Computed electron affinity, ionisation energy and surface energy of films with (010) faces that contain oxygen

For 7 films with (010) faces that contain oxygen, PBEsol calculations in Quantum ESPRESSO yield the electron affinity, ionisation energy and surface energy shown in the table.

```
crystal,crystal structure,film,electron affinity (eV),ionisation energy (eV),surface energy (J/m²)
Mg3Zn2O5(010),Immm,8.5 Å,2.71,5.208,0.896
MgCd3O4(010),Amm2,8.7 Å,5.38,5.409,2.032
V2CdO6(010),C2/m,7.1 Å,4.71,7.007,0.688
ZrHfO4(010),Pc,5.0 Å,3.79,7.244,1.697
Hf3TiO8(010),Immm,10.1 Å,5.01,7.248,1.171
MgZnO2(010),Pmmn,8.5 Å,2.96,5.241,0.870
RbKCu2O4(010),Amm2,4.7 Å,2.15,3.165,0.189
```

The surface energy ranges from 0.189 J/m² for RbKCu2O4(010) up to 2.032 J/m² for MgCd3O4(010). In general, where the surface energy is higher, the electron affinity is larger too. One exception is Mg3Zn2O5(010) compared with V2CdO6(010). Its surface energy is higher (0.896 J/m² against 0.688 J/m²), while its electron affinity is smaller (2.71 eV against 4.71 eV).